Crystals of space group Pm-3: lattice parameter a and Young's modulus

This table holds calculated values of the lattice parameter a and Young's modulus for 11 crystals of space group Pm-3. The calculations were done in MACE at the MACE-MPA-0 level.

```
crystal    a (Å)  Young's modulus (GPa)
Nb6InSn    5.340                  158.9
Ta6AlPt    5.156                  242.0
CaMgPt6O8  5.811                   99.9
AlPtW6     5.005                  324.8
V6AuSi     4.785                  165.4
AlGaW6     4.991                  355.2
AlGaMo6    4.972                  279.3
Nb6InPb    5.358                  150.2
CoCuW6     4.918                  279.6
Ta6RhIr    5.139                  249.6
Nb6InCd    5.314                  141.0
```

There is a general tendency for the Young's modulus to be lower in crystals whose lattice parameter a is larger. Not every pair follows this. Although AlPtW6 has a larger lattice parameter a than V6AuSi (5.005 Å against 4.785 Å), its Young's modulus is higher (324.8 GPa against 165.4 GPa). Averaged over the 3 crystals that contain tungsten, the Young's modulus is 319.9 GPa, compared with 185.8 GPa for the remaining crystals.